Calculated minimum direct gaps for crystals that contain zirconium

Listed here are 12 crystals that contain zirconium with their minimum direct gaps. These are calculated values, obtained with r2SCANh in the unnamed plane-wave code, not measurements. All structures were first relaxed with PBE. Only then were the listed properties calculated, with a different method. The mean atomic mass is not a result of the calculations. It follows directly from the chemical formula.

| crystal | minimum direct gap (eV) | mean atomic mass (u) |
|---|---|---|
| SrCaZr2O6 (P4/mmm) | 5.1 | 41 |
| BaCaZr2O6 (P4/mmm) | 5.0 | 46 |
| Zr3TiO8 (I-42m) | 4.8 | 37 |
| CaZr2PbO6 (P4/mmm) | 4.0 | 53 |
| Sr2ZrTiO6 (I4/m) | 3.9 | 41 |
| Ca2ZrTiO6 (P4/mmm) | 3.8 | 32 |
| Sr2ZrTiO6 (P4/mmm) | 3.7 | 41 |
| Ba2ZrTiO6 (P4/mmm) | 3.5 | 51 |
| PbZrO3 (I4/m) | 3.5 | 69 |
| ZrTi3O8 (C222) | 3.5 | 30 |
| ZrTiPb2O6 (P4/mmm) | 3.4 | 65 |
| ZrSi2Ge2SnN8 (Pm) | 3.0 | 37 |

- Among these crystals the minimum direct gap is largest for SrCaZr2O6 and smallest for ZrSi2Ge2SnN8, with values of 5.1 eV and 3.0 eV.
- No clear connection between the minimum direct gap and the mean atomic mass can be seen in these data.
- A simple case is the series Ca2ZrTiO6 3.8 eV, Sr2ZrTiO6 (P4/mmm) 3.7 eV, Ba2ZrTiO6 3.5 eV: one element steps down its group, and with every step the minimum direct gap falls.